## Maximum atomic spin moment and distance to the site's neighbours in point defects in crystals that contain selenium

I ran PBEsol calculations in GPAW 26.7.0 for 8 point defects in crystals that contain selenium, and the table collects the resulting maximum atomic spin moment and distance to the site's neighbours.

| crystal | crystal structure | defect | max. spin moment of an atom (μB) | mean distance to neighbours (Å) |
|---|---|---|---|---|
| GeSn2Se5S | – | 16.7% In, sheet | 0.1 | 2.6956 |
| ZnGeSeC | I2_12_12_1 | 12.5% Li | 0.1 | 2.1701 |
| Al2TeSe | – | 16.7% As, sheet | 0.2 | 2.4152 |
| CdSe2 | Pa-3 | I-doped, cell of 24 atoms | 0.3 | 2.9232 |
| GaCuSe2 | I-42d | 25% Mo | 0.7 | 2.4171 |
| TaSe2 | – | V-doped, sheet, cell of 36 atoms | 1.1 | 2.5217 |
| Mo2TeSeS2 | – | 25% Fe, sheet | 1.7 | 2.4115 |
| Zn2SeS | P-4m2 | 12.5% Mn | 4.1 | 2.4137 |

In this table I find no clear connection between the maximum atomic spin moment and the distance to the site's neighbours. The distances to the site's neighbours range from 2.1701 Å for ZnGeSeC with 12.5% Li up to 2.9232 Å for I-doped CdSe2.